## Elemental crystals: mean nearest-neighbour distance and elastic constant C11

We calculate the mean nearest-neighbour distance and elastic constant C11 of 13 elemental crystals. We use LDA and run the calculations in the unnamed code. The table below shows the results.

```
crystal  structure  mean nearest-neighbour distance (Å)  C11 (GPa)
Ir             fcc                                2.695        674
Ru             fcc                                2.649        553
Rh             fcc                                2.654        502
Ni             fcc                                2.420        354
Pd             fcc                                2.715        273
Ag             fcc                                2.829        167
Si         diamond                                2.339        161
Al             fcc                                2.817        125
Al             hcp                                2.817        122
Se          P3_221                                2.442         51
In             fcc                                3.266         48
Mg          I4/mmm                                3.045         33
S           P3_221                                2.083         20
```

S shows the smallest mean nearest-neighbour distance, 2.083 Å. In shows the largest, 3.266 Å. The elastic constant C11 neither rises nor falls in any clear way with the mean nearest-neighbour distance here. Ni and Se match closely in mean nearest-neighbour distance, at 2.420 Å and 2.442 Å. In elastic constant C11 they differ clearly, with 354 GPa and 51 GPa.